We calculated density and mean nearest-neighbour distance for 11 crystals of space group C2/m that contain bromine. The runs used PET-OMat-S+D3(BJ) in UPET 0.3.1. Results are in the table. Note on the mass column: it is taken from the formula and was not calculated. The calculations say nothing about whether all these crystals can be made. Some exist only on paper.

| crystal | density (g/cm³) | mean nearest-neighbour distance (Å) | mean atomic mass (u) |
|---|---|---|---|
| Li4BrCl3 | 2.644 | 2.5095 | 27 |
| MgZnBr4 | 4.381 | 2.6398 | 68 |
| Mg2SnBr6 | 4.133 | 2.7188 | 72 |
| GaAgBr4 | 5.120 | 2.5895 | 83 |
| InBr3 | 4.674 | 2.7097 | 89 |
| SbBr3 | 4.431 | 2.8257 | 90 |
| Bi4BrNO4 | 9.131 | 2.3249 | 99 |
| BiBr3 | 5.261 | 2.8831 | 112 |
| Cs4ZrHfI8Br4 | 4.782 | 3.0347 | 119 |
| Bi4AsSe4Br | 7.561 | 2.8795 | 131 |
| Bi4AsTe4Br | 7.790 | 3.0367 | 150 |

Sorting by density roughly sorts by mean atomic mass too. A higher density mostly means a higher mean atomic mass. Compare GaAgBr4 and SbBr3. Density: 5.120 g/cm³ and 4.431 g/cm³. Mean atomic mass: 83 u and 90 u. So GaAgBr4 has the higher density but the lower mean atomic mass. SbBr3 has the heavier atoms but is still the less dense of the two. Its atoms take up more room: 33.87 Å³ per atom against 26.88 Å³ for GaAgBr4. Density is mean atomic mass over volume per atom, so this accounts for the difference. The density of Bi4BrNO4 is the highest in the set (9.131 g/cm³). The density of Li4BrCl3 is the lowest (2.644 g/cm³). Mean density: 7.436 g/cm³ for the 4 crystals that contain bismuth, 4.309 g/cm³ for the rest.